## Table of crystals of three elements with their computed minimum optical phonon frequency and transverse speed of sound

What you see in the table are the minimum optical phonon frequency and transverse speed of sound of 15 crystals of three elements, calculated with MACE-MPA-0 using MACE.

| crystal | min. optical phonon at Γ (cm⁻¹) | transverse speed of sound (km/s) |
|---|---|---|
| Al2Pt9Ge (P4/mmm) | 48.6 | 2.067 |
| Ti2CO (R-3m) | 184.6 | 4.814 |
| Ti3Al8Mo (Amm2) | 93.5 | 4.114 |
| ZrVH4 (R-3m) | 130.3 | 3.037 |
| Na3SbO4 (P-43n) | 48.3 | 2.287 |
| Hf5InN6 (C2/m) | 55.3 | 2.777 |
| AlNiCu (Imma) | −87.0 | 2.827 |
| Mn4CoP (P4/mcc) | 78.0 | 2.824 |
| WMoSi4 (I4_1/amd) | 126.7 | 4.846 |
| Si3Sn3Pb4 (Cm) | 18.0 | 1.309 |
| K2TiO3 (Immm) | −495.2 | 3.571 |
| Si4SnC5 (Imm2) | 141.7 | 5.676 |
| Ta4Co7Cu (C2/m) | 49.4 | 2.418 |
| VWSi4 (I4_1/amd) | 121.6 | 4.574 |
| TaAlN2 (P-3m1) | 133.8 | 3.884 |

Roughly speaking, the crystals that have the higher minimum optical phonon frequency are also the ones with the higher transverse speed of sound, though there are exceptions. One pair that breaks the pattern is Ta4Co7Cu and K2TiO3. The minimum optical phonon frequency of Ta4Co7Cu is 49.4 cm⁻¹ and that of K2TiO3 is −495.2 cm⁻¹, yet the transverse speed of sound of Ta4Co7Cu, 2.418 km/s, is lower than the 3.571 km/s of K2TiO3. If you scan the minimum optical phonon frequency column, the top value belongs to Ti2CO with 184.6 cm⁻¹ and the bottom value to K2TiO3 with −495.2 cm⁻¹. Group the crystals into those that contain oxygen, 3 of them, and the others. The mean minimum optical phonon frequency is −87.4 cm⁻¹ for the first group and 75.8 cm⁻¹ for the second. A quick reading rule for phonon tables like this one is that negative means imaginary. An imaginary frequency, in turn, means the structure is not stable in the form we gave it.